## Values of elastic constant C11 and Young's modulus in crystals of four elements

Here are 15 crystals of four elements with their elastic constant C11 and Young's modulus. The values were calculated with PBE+D3(BJ), using SIESTA.

| crystal | structure | C11 (GPa) | Young's modulus (GPa) |
|---|---|---|---|
| Cs2CdCl2F2 | I4/mmm | 46 | 25 |
| MgZnHg2Te4 | I-4 | 50 | 33 |
| MgZnCd2Te4 | I-4 | 50 | 32 |
| KAgSnF6 | F-43m | 67 | 19 |
| ZnHgTeSe | P3m1 | 70 | 38 |
| LuTlPI | R3m | 71 | 42 |
| KAgGeF6 | F-43m | 71 | 28 |
| ZnCdHgSe3 | P3m1 | 72 | 38 |
| K2MgH2F2 | I4/mmm | 81 | 55 |
| KAgSiF6 | F-43m | 83 | 38 |
| BaLiTeF | P4/nmm | 84 | 63 |
| InBAsP | R3m | 129 | 115 |
| Ba2NaClO6 | Fm-3m | 167 | 146 |
| AlGaIn2O6 | P-6m2 | 261 | 200 |
| Sr2InSbO6 | P4/mmm | 265 | 146 |

The elastic constant C11 ranges from 46 GPa for Cs2CdCl2F2 up to 265 GPa for Sr2InSbO6. There is a tendency for a higher Young's modulus to go with a higher elastic constant C11. It is a tendency, not a strict rule. The tendency does not hold for MgZnHg2Te4 and KAgGeF6. Although MgZnHg2Te4 has a higher Young's modulus (33 GPa against 28 GPa), its elastic constant C11 (50 GPa) is lower than that of KAgGeF6 (71 GPa). LuTlPI and KAgSiF6 go against the trend as well. The Young's modulus of LuTlPI is higher (42 GPa compared with 38 GPa), but its elastic constant C11 (71 GPa) is lower than that of KAgSiF6 (83 GPa).